**Crystals of three elements: formation energy and density**

Using CP2K with PBE, we calculated the formation energy and density for 9 crystals of three elements. The table shows what came out. The mean atomic mass in the table is not a result of the calculations. It follows directly from the formula.

```json
[
  {"crystal": "TaSiGe2", "structure": "P3m1", "formation energy (eV/atom)": 0.63, "mean atomic mass (u)": 89, "density (g/cm³)": 6.3},
  {"crystal": "Cu2SeS3", "structure": "Pm", "formation energy (eV/atom)": -0.11, "mean atomic mass (u)": 50, "density (g/cm³)": 4.7},
  {"crystal": "Ti2VSi6", "structure": "Fmmm", "formation energy (eV/atom)": -0.34, "mean atomic mass (u)": 35, "density (g/cm³)": 4.2},
  {"crystal": "Cd3Se2S", "structure": "P-3m1", "formation energy (eV/atom)": -0.48, "mean atomic mass (u)": 88, "density (g/cm³)": 6.4},
  {"crystal": "PdRuSi2", "structure": "Pmc2_1", "formation energy (eV/atom)": -0.57, "mean atomic mass (u)": 66, "density (g/cm³)": 7.6},
  {"crystal": "BaPtAs", "structure": "P2_13", "formation energy (eV/atom)": -0.97, "mean atomic mass (u)": 136, "density (g/cm³)": 8.4},
  {"crystal": "La3LuS4", "structure": "Pm-3m", "formation energy (eV/atom)": -2.02, "mean atomic mass (u)": 90, "density (g/cm³)": 6.2},
  {"crystal": "Li6WO6", "structure": "R-3", "formation energy (eV/atom)": -2.12, "mean atomic mass (u)": 25, "density (g/cm³)": 4.1},
  {"crystal": "LiNbO3", "structure": "R-3", "formation energy (eV/atom)": -2.54, "mean atomic mass (u)": 30, "density (g/cm³)": 4.2}
]
```

BaPtAs has the highest density here, 8.4 g/cm³, while Li6WO6 has the lowest density, 4.1 g/cm³. On the whole, the mean atomic mass goes up with the density: where the density is higher, the mean atomic mass tends to be higher too. The tendency does not hold everywhere. Compare PdRuSi2 and La3LuS4: the density is 7.6 g/cm³ for PdRuSi2 and 6.2 g/cm³ for La3LuS4, while the mean atomic mass is 66 u for PdRuSi2 and 90 u for La3LuS4, so the mean atomic mass of PdRuSi2 is lower. The comparison between La3LuS4 and PdRuSi2 is settled by volume. With 24.3 Å³ per atom against 14.3 Å³, the atoms of La3LuS4 are spread out enough that, despite their greater mass, its density ends up lower, since density is the mean atomic mass divided by the volume per atom.